## Computed lattice parameter a, density and density of states near the Fermi level across crystals of space group Pm-3n

Table of lattice parameter a, density and density of states near the Fermi level, calculated with LAK in VASP 6.6.1, covering 14 crystals of space group Pm-3n. The mean atomic mass needs no calculation beyond the formula.

| crystal | a (Å) | mean atomic mass (u) | density (g/cm³) | DOS within 0.2 eV of the Fermi level (states/eV per atom) |
|---|---|---|---|---|
| V3Ir | 4.80 | 86.26 | 10.4 | 0.4 |
| GaMo3 | 5.01 | 89.39 | 9.4 | 0.5 |
| Mo3Si | 4.94 | 78.98 | 8.7 | 0.5 |
| Mo3Ge | 5.00 | 90.12 | 9.6 | 0.5 |
| Mo3Sn | 5.17 | 101.64 | 9.8 | 0.6 |
| Cr3Si | 4.52 | 46.02 | 6.6 | 0.7 |
| Re3Si | 4.86 | 146.68 | 16.9 | 0.8 |
| Ta3Si | 5.16 | 142.73 | 13.8 | 1.0 |
| Re3Sn | 5.08 | 169.34 | 17.1 | 1.0 |
| PtMo3 | 5.05 | 120.73 | 12.5 | 1.1 |
| Ti3Ir | 5.05 | 83.96 | 8.7 | 1.2 |
| Zr3Sn | 5.73 | 98.10 | 6.9 | 1.3 |
| Nb3Ga | 5.26 | 87.11 | 7.9 | 1.4 |
| Ti3Sb | 5.26 | 66.34 | 6.1 | 1.6 |

There is a general tendency here for a larger lattice parameter a to go with a higher density of states near the Fermi level. The trend fails for Mo3Sn and PtMo3. Although the lattice parameter a of Mo3Sn is larger (5.17 Å, against 5.05 Å), its density of states near the Fermi level is lower, at 0.6 states/eV per atom against 1.1 states/eV per atom. A further case: lattice parameter a is 5.01 Å for GaMo3 and 4.52 Å for Cr3Si, so GaMo3 has the larger lattice parameter a. Even so, the density of states near the Fermi level of GaMo3 (0.5 states/eV per atom) is lower than that of Cr3Si (0.7 states/eV per atom).